Entropy at 298 K and formation energy of crystals that contain gallium

The table lists the entropy at 298 K and formation energy of 10 crystals that contain gallium. All values were calculated with PET-OMAD-S in UPET 0.3.1.

```
crystal           entropy at 298 K (J/(K·mol of atoms))  formation energy (eV/atom)
GaBPN (P3m1)                                      14.27                      −0.480
Ga3P2N (P3m1)                                     25.10                      −0.259
Ga3InP4 (P-43m)                                   28.73                      −0.334
GaAl3As4 (P-43m)                                  29.54                      −0.398
Ga3SbP2 (I-4m2)                                   31.12                      −0.261
Ga3SbAsP (Cm)                                     33.24                      −0.255
AlGa2Sb3 (P3m1)                                   37.24                      −0.118
Ga2CdSe4 (I-4)                                    38.41                      −0.588
Li2GaInTe4 (I-4)                                  39.77                      −0.579
Ga2HgTe4 (I-4)                                    45.67                      −0.260
```

Of all crystals in the table, Ga2HgTe4 has the highest entropy at 298 K, at 45.67 J/(K·mol of atoms). The lowest entropy at 298 K belongs to GaBPN, at 14.27 J/(K·mol of atoms). For these crystals, the formation energy and the entropy at 298 K appear unrelated.

The 5 crystals that contain phosphorus have a mean entropy at 298 K of 26.49 J/(K·mol of atoms). The others have a mean of 38.13 J/(K·mol of atoms). Compare Ga3SbP2 with Ga2HgTe4. The formation energy is almost equal, −0.261 eV/atom against −0.260 eV/atom. The entropy at 298 K, however, is 31.12 J/(K·mol of atoms) against 45.67 J/(K·mol of atoms).